Table of zinc-doped crystals that contain nitrogen with change in volume per atom and distance to the site's neighbours

The table below lists the change in volume per atom and distance to the site's neighbours of 15 zinc-doped crystals that contain nitrogen, all calculated with PET-OMat-S in UPET 0.3.1.

```
crystal     crystal structure                                                                 defect  change in volume (%)  mean distance to neighbours (Å)
YScInN3                  Imm2                                             Zn-doped, cell of 30 atoms                  -0.7                            2.413
Sc2AlN3                  Cmcm                                             Zn-doped, cell of 24 atoms                   1.4                            2.287
Ga3AlN4                  P3m1     Zn-doped, +3% biaxial strain in the (0001) plane, cell of 32 atoms                   0.4                            2.061
AlN                 rock salt                                             Zn-doped, cell of 32 atoms                   2.6                            2.135
Al2GaInN4               P-42m      Zn-doped, +1% biaxial strain in the (001) plane, cell of 32 atoms                   0.6                            2.081
GaAlN2                  I-42d                                             Zn-doped, cell of 32 atoms                   1.3                            2.026
Al2GaIn3N6               P3m1                                             Zn-doped, cell of 36 atoms                  -1.8                            2.042
Sc3InN4                  Pmmm                                             Zn-doped, cell of 32 atoms                  -1.0                            2.300
AlGa2In3N6               P3m1                                             Zn-doped, cell of 36 atoms                  -1.3                            2.033
AlBSbN                    R3m                                             Zn-doped, cell of 28 atoms                   0.4                            2.231
Al5GaN6                  P3m1                                             Zn-doped, cell of 48 atoms                   0.5                            2.011
Sc2GaInN4                P2/m                                             Zn-doped, cell of 32 atoms                   0.4                            2.315
GaN                    Cmc2_1  Zn-doped, −1.2% biaxial strain in the (11-20) plane, cell of 32 atoms                   0.4                            2.017
Ga2InN3                  P3m1                                             Zn-doped, cell of 36 atoms                   0.6                            2.088
YAlGaN3                    Cm                                             Zn-doped, cell of 36 atoms                   1.0                            2.058
```

In this table I can't see any clear relation between change in volume per atom and distance to the site's neighbours.